Crystals that contain oxygen, calculated maximum instantaneous d-shell moment, maximum lasting d-shell moment and band gap

The table lists the maximum instantaneous d-shell moment, maximum lasting d-shell moment and band gap of 8 crystals that contain oxygen, as calculated with PBEsol+DMFT in w2dynamics 1.1.5 on the bands of Quantum ESPRESSO 7.5. The crystal structures had been relaxed with r2SCAN+D3(BJ) before these calculations. The calculations assume a paramagnet at 600 K. The mean atomic mass is not a calculated result but follows from the formula.

| crystal | structure | mean atomic mass (u) | max. instantaneous moment of a d shell (μB) | max. lasting moment of a d shell (μB) | band gap (eV) |
|---|---|---|---|---|---|
| CuSiO3 | Pmma | 27.9 | 0.9 | 0.858 | 3.70 |
| HfTiO6 | Pm | 40.3 | 1.2 | 0.000 | 3.43 |
| CuGeO3 | Pmma | 36.8 | 0.9 | 0.865 | 3.40 |
| NiO2 | P6_3mc | 30.2 | 1.2 | 0.000 | 1.06 |
| NbSO | Pm | 47.0 | 1.6 | 0.121 | 0.00 |
| Nb2S3O | Pm | 49.7 | 1.7 | 0.190 | 0.00 |
| NbO2 | R3m | 41.6 | 1.5 | 0.308 | 0.00 |
| NbO2 | Cm | 41.6 | 1.5 | 0.199 | 0.00 |

Band gap and maximum instantaneous d-shell moment tend to run in opposite directions: where the band gap is larger, the maximum instantaneous d-shell moment is mostly smaller. HfTiO6 and CuGeO3 go against this. Although the band gap of HfTiO6 (3.43 eV) is larger than that of CuGeO3 (3.40 eV), a larger maximum instantaneous d-shell moment is obtained for HfTiO6: 1.2 μB against 0.9 μB. Among the listed crystals, 4 contain niobium. Their mean band gap is 0.00 eV, against 2.90 eV for the others.